**Data for films with (001) faces: calculated ionisation energy, electron affinity and minimum direct gap**

The table below lists the ionisation energy, electron affinity and minimum direct gap of 14 films with (001) faces. All values were calculated with PBE0@PBE in GPAW. The crystal structures were relaxed beforehand with PBEsol, a different method from the one used for the values here.

\begin{tabular}{lrrrrr}
\hline
crystal & crystal structure & film & ionisation energy (eV) & electron affinity (eV) & minimum direct gap (eV) \\
\hline
Ba2PbO4(001) & I4/mmm & 6.6 Å & 5.102 & 1.81 & 3.901 \\
ZnO(001) & rock salt & 8.5 Å & 6.933 & 3.64 & 4.493 \\
Ba2HfO4(001) & I4/mmm & 13.3 Å & 5.311 & 0.55 & 4.924 \\
MgZnO2(001) & I4\_1/amd & 10.6 Å & 6.271 & 2.39 & 5.150 \\
NaPF6(001) & Fm-3m & 11.7 Å & 11.647 & 1.37 & 10.284 \\
MgWO4(001) & P2/c & 9.9 Å & 8.783 & 3.05 & 5.872 \\
SiO2(001) & P4\_32\_12 & 4.6 Å & 8.290 & 3.90 & 4.394 \\
SiGeO4(001) & P2\_1 & 7.0 Å & 9.896 & 4.22 & 5.679 \\
BaSeS3(001) & P2\_1/m & 13.6 Å & 5.905 & 3.19 & 2.719 \\
Ir2SbAsS2(001) & P2\_1 & 11.8 Å & 5.774 & 4.15 & 1.638 \\
SnF2(001) & P4\_12\_12 & 10.2 Å & 6.595 & 1.97 & 4.627 \\
RbSO2F(001) & P2\_1/m & 13.6 Å & 7.735 & 1.27 & 6.486 \\
LaNbO4(001) & I4\_1/a & 11.5 Å & 8.433 & 1.77 & 6.742 \\
WPbO4(001) & I4\_1/a & 9.0 Å & 8.138 & 3.06 & 5.259 \\
\hline
\end{tabular}

- The largest minimum direct gap in the table belongs to NaPF6(001) (10.284 eV). The smallest minimum direct gap belongs to Ir2SbAsS2(001) (1.638 eV).
- Broadly, the ionisation energy follows the minimum direct gap: a larger minimum direct gap mostly goes with a higher ionisation energy.
- MgZnO2(001) and SiO2(001) show an exception. The minimum direct gap is larger for MgZnO2(001) (5.150 eV, against 4.394 eV for SiO2(001)), yet the ionisation energy of MgZnO2(001) is lower: 6.271 eV against 8.290 eV.
- Averaged over the 3 crystals that contain fluorine, the minimum direct gap is 7.132 eV, compared with 4.616 eV for the rest.